# Longitudinal speed of sound, Grüneisen parameter, band gap and lattice parameter a for a set of crystals with the rock-salt structure

Calculations with r2SCAN, performed in VASP, provide the longitudinal speed of sound, Grüneisen parameter, band gap and lattice parameter a of the 6 crystals with the rock-salt structure gathered in the following table.

| crystal | longitudinal speed of sound (km/s) | Grüneisen parameter at 300 K | band gap (eV) | a (Å) |
|---|---|---|---|---|
| GaN | 7.85 | 2.46 | 1.105 | 4.224 |
| InAs | 4.12 | 2.37 | 0.000 | 5.685 |
| BaO | 4.67 | 1.81 | 2.387 | 5.584 |
| AlN | 12.06 | 1.69 | 5.560 | 4.034 |
| MgO | 9.90 | 1.55 | 5.728 | 4.195 |
| SrS | 5.26 | 1.43 | 2.904 | 6.048 |

In terms of Grüneisen parameter, the table spans from SrS, at 1.43, up to GaN, at 2.46. In most cases, a crystal with a larger band gap than another has a smaller Grüneisen parameter. Not every pair follows this pattern. Although GaN has a larger band gap than InAs, 1.105 eV versus 0.000 eV, its Grüneisen parameter of 2.46 is larger than that of InAs, which is 2.37.